For a first look at crystals that contain lanthanum, the table shows the Fermi velocity and mean nearest-neighbour distance of 7 of them, as calculated with PBE in VASP 6.6.1. The mean atomic mass is worked out from the formula, not from the calculations.

```
crystal  structure  mean atomic mass (u)  mean Fermi velocity (×10⁵ m/s)  mean nearest-neighbour distance (Å)
Sr2LaIn    Heusler                107.24                           2.266                               3.6762
LaY           R-3m                113.91                           3.296                               3.6303
CaLa2Zr      P-3m1                102.28                           2.575                               3.4399
La2CdPb       Amm2                149.36                           1.802                               3.2334
La2CdSn       Amm2                127.23                           1.799                               3.1805
LaCdGe       P-6m2                107.98                           3.846                               2.8902
LaAuO2       P-6m2                 91.97                           3.124                               2.3931
```

Of all the crystals in the table, Sr2LaIn has the largest mean nearest-neighbour distance, 3.6762 Å, and LaAuO2 has the smallest, 2.3931 Å. If you compare the Fermi velocity with the mean nearest-neighbour distance, no clear pattern shows up in this table.